Boron-doped crystals and their distance to the site's neighbours and change in volume per atom

Here are 15 boron-doped crystals, and for each one we've got the distance to the site's neighbours and change in volume per atom, computed with PBEsol using GPAW 26.7.0.

| crystal | crystal structure | defect | mean distance to neighbours (Å) | change in volume (%) |
|---|---|---|---|---|
| TiC | zinc blende | B-doped, cell of 32 atoms | 2.136 | 0.8 |
| Si3Sn | R3m | B-doped, cell of 28 atoms | 2.160 | -3.5 |
| Si7C | P-43m | B-doped, cell of 32 atoms | 1.739 | -2.9 |
| Si2SnC3 | P3m1 | B-doped, cell of 24 atoms | 2.068 | 1.0 |
| Si3Ge4Sn | P-43m | B-doped, cell of 32 atoms | 2.138 | -2.6 |
| Si5SnC6 | Cm | B-doped, cell of 24 atoms | 1.747 | -2.9 |
| Si2Ge3Sn | C222 | B-doped, cell of 24 atoms | 2.137 | -3.5 |
| ZnAlGaS4 | I-4 | B-doped, cell of 35 atoms | 1.959 | -3.1 |
| Si3Ge | P-6m2 | B-doped, cell of 32 atoms | 2.110 | -2.9 |
| Zn4HgTe5 | R3m | B-doped, cell of 30 atoms | 2.369 | -1.7 |
| SiGe5 | Imm2 | B-doped, +1% biaxial strain in the (001) plane, cell of 30 atoms | 2.119 | -2.2 |
| WSiC2 | R3m | B-doped, cell of 28 atoms | 1.706 | -2.4 |
| Si3Ge2 | R3m | B-doped, cell of 30 atoms | 2.084 | -3.0 |
| Al | P6_3/mmc | B-doped, +2% biaxial strain in the (0001) plane, cell of 36 atoms | 2.951 | -0.2 |
| Si5Ge6Sn | Pmm2 | B-doped, cell of 24 atoms | 2.128 | -3.6 |

Sorting by change in volume per atom doesn't put distance to the site's neighbours in any recognisable order here. The range of change in volume per atom runs from -3.6 % for B-doped Si5Ge6Sn up to 1.0 % for B-doped Si2SnC3. Take the 11 crystals that contain silicon: mean change in volume per atom -2.6 %. The others: mean change in volume per atom -1.1 %.